For 17 films with (100) faces, the table gives work function and density of states near the Fermi level as calculated with MS2 in GPAW 26.7.0. The crystal structures were relaxed beforehand with another method, PBEsol.

```
crystal	crystal structure	film	work function (eV)	DOS within 0.2 eV of the Fermi level (states/eV per atom)
CuAu(100)	Pmmn	8.4 Å	4.813	0.338
CaNiGeH(100)	P4/nmm	3.9 Å	3.888	0.501
CeRh2P2(100)	P4/nmm	6.2 Å	3.890	1.140
Ga3Co(100)	P4_2/mnm	12.4 Å	4.553	0.509
Ba4Sr(100)	–	11 Å, Ba at the surface	2.320	1.345
Ti3Se2S(100)	–	10 Å, S at the surface	4.729	0.771
LuNi2B2C(100)	I4/mmm	5.1 Å	4.292	0.509
Ba3SrCa(100)	–	11 Å, Ca at the surface	2.557	1.148
WSiGe(100)	I4mm	8.1 Å	4.945	0.533
CoGe(100)	C2/m	11.4 Å	4.568	0.578
TiPdSi2(100)	P2_1/m	9.7 Å	4.551	0.470
Hf3Ge2(100)	P4/mbm	10.7 Å	3.914	0.822
VCoSi(100)	Pnma	11.8 Å	4.801	0.578
OsB2(100)	Pmmn	8.6 Å	5.078	0.233
CsBa3Sr(100)	–	11 Å, Cs at the surface	2.054	1.433
TiGe2(100)	Fddd	7.5 Å	4.053	0.770
CuAgPdSn(100)	Pmn2_1	4.5 Å	4.485	0.543
```

In most cases, the density of states near the Fermi level is lower where the work function is larger. Against the trend, the density of states near the Fermi level of Ti3Se2S(100) (0.771 states/eV per atom) is higher than that of CaNiGeH(100) (0.501 states/eV per atom), even though the work function of Ti3Se2S(100) is larger, 4.729 eV against 3.888 eV. A mean density of states near the Fermi level of 1.309 states/eV per atom belongs to the 3 crystals that contain barium. For the remaining crystals it is 0.593 states/eV per atom. With a work function of 3.888 eV and 3.890 eV, CaNiGeH(100) and CeRh2P2(100) are close, but their density of states near the Fermi level differs clearly, 0.501 states/eV per atom against 1.140 states/eV per atom.